## Crystals of three elements: computed degree of spin polarisation near the Fermi level and density of states near the Fermi level

Below are the degree of spin polarisation near the Fermi level and density of states near the Fermi level of 12 crystals of three elements. These were computed, not measured. We used PBE as run in the unnamed plane-wave code.

| crystal | degree of spin polarisation (%) | DOS within 0.2 eV of the Fermi level (states/eV per atom) |
|---|---|---|
| Fe2CoPt (Immm) | 70.24 | 0.9 |
| VMnP2 (P-3m1) | 5.27 | 0.7 |
| TaVSe5 (Pm) | 39.14 | 0.7 |
| Mn2AlAs (P2_1) | 25.61 | 0.6 |
| MnFeGe4 (I422) | 26.50 | 0.6 |
| NiAgO2 (R-3m) | 76.83 | 0.5 |
| TiAlO3 (R-3) | 99.70 | 0.4 |
| VNCl (Cmmm) | 64.43 | 0.4 |
| SrVO3 (cubic perovskite) | 15.99 | 0.3 |
| Al2CoB6 (R-3m) | 45.99 | 0.3 |
| VSi3C4 (P3m1) | 20.62 | 0.3 |
| ScMnO3 (R-3c) | 96.17 | 0.1 |

We looked for a link between density of states near the Fermi level and degree of spin polarisation near the Fermi level. The table showed none that was clear. TiAlO3 had the highest degree of spin polarisation near the Fermi level in the table, 99.70 %. VMnP2 had the lowest, 5.27 %.